# Calculated electron affinity, minimum direct gap, surface energy and ionisation energy for films with (010) faces

Listed here are 9 films with (010) faces together with their electron affinity, minimum direct gap, surface energy and ionisation energy. The values come from PBEsol calculations run in GPAW.

```
crystal,crystal structure,film,electron affinity (eV),minimum direct gap (eV),surface energy (J/m²),ionisation energy (eV)
ZnBi(010),Pbca,7.9 Å,4.2,0.506,0.2,4.33
Ge3Te2S(010),Cm,4.0 Å,4.0,0.826,0.3,4.67
Rb2CaHfSe4(010),C2/m,8.1 Å,2.4,2.162,0.3,4.54
AlAgSeS(010),Cc,12.2 Å,4.1,1.799,0.4,5.81
Ga3InAs4(010),Cm,4.1 Å,3.7,1.742,0.5,5.49
Al2GaIn2As5(010),Cm,8.3 Å,4.1,1.284,0.6,5.15
Y3AlO6(010),Cm,3.5 Å,2.2,2.996,0.9,5.24
GeSnO4(010),P2_1/c,7.4 Å,6.4,1.154,1.6,7.46
AlB2N3(010),Cc,8.0 Å,2.9,2.534,2.3,5.36
```

The highest surface energy in the table belongs to AlB2N3(010), at 2.3 J/m², and the lowest to ZnBi(010), at 0.2 J/m². On the whole, the ionisation energy and the surface energy rise together: a higher ionisation energy mostly goes with a higher surface energy. One exception is AlAgSeS(010). Its ionisation energy of 5.81 eV is higher than the 5.24 eV of Y3AlO6(010), but its surface energy, 0.4 J/m², is lower than that of Y3AlO6(010), 0.9 J/m².